### Results for crystals that contain niobium: density and mean nearest-neighbour distance

For 18 crystals that contain niobium we calculated the density and mean nearest-neighbour distance with LDA in SIESTA 5.4.2, and the results are in the table below.

\begin{tabular}{lrrr}
\hline
crystal & structure & density (g/cm³) & mean nearest-neighbour distance (Å) \\
\hline
CaMg14Nb & P-6m2 & 2.3 & 3.0223 \\
NbCrS4 & Cmmm & 4.2 & 2.2981 \\
LiNbO3 & C2/m & 4.3 & 1.9712 \\
TiNbAl4 & Amm2 & 4.5 & 2.6795 \\
NbMo3S8 & P-6m2 & 5.2 & 2.4037 \\
NbSO & Cmmm & 5.2 & 2.1625 \\
TaNbAl2O8 & Cm & 5.5 & 1.8502 \\
NbCrO4 & Cmmm & 5.6 & 1.9404 \\
ScNbSe4 & P-6m2 & 5.7 & 2.6364 \\
HfNbSn2Se8 & Cm & 6.6 & 2.6362 \\
NbBiSe4 & P-6m2 & 7.2 & 2.7546 \\
Nb3Al & Pm-3n & 7.6 & 2.6321 \\
NbWSi4 & C2/m & 7.9 & 2.6194 \\
Nb4CN2 & I4/mmm & 8.3 & 2.1317 \\
NbBi2SbBr2 & P-6m2 & 8.7 & 2.9951 \\
NbPbO3 & cubic perovskite & 8.9 & 2.1753 \\
Ta3Nb3C2N4 & Pmm2 & 11.7 & 2.1941 \\
TaNbIr6 & Fm-3m & 20.6 & 2.7301 \\
\hline
\end{tabular}

Of all crystals in the table, TaNbIr6 has the highest density (20.6 g/cm³) and CaMg14Nb the lowest density (2.3 g/cm³). For these crystals, knowing the mean nearest-neighbour distance tells you little about the density.

Averaged over the 3 crystals that contain tantalum, the density is 12.6 g/cm³. For the rest it is 6.1 g/cm³. NbBiSe4 and TaNbIr6 have nearly the same mean nearest-neighbour distance (2.7546 Å and 2.7301 Å), but clearly different densities (7.2 g/cm³ and 20.6 g/cm³).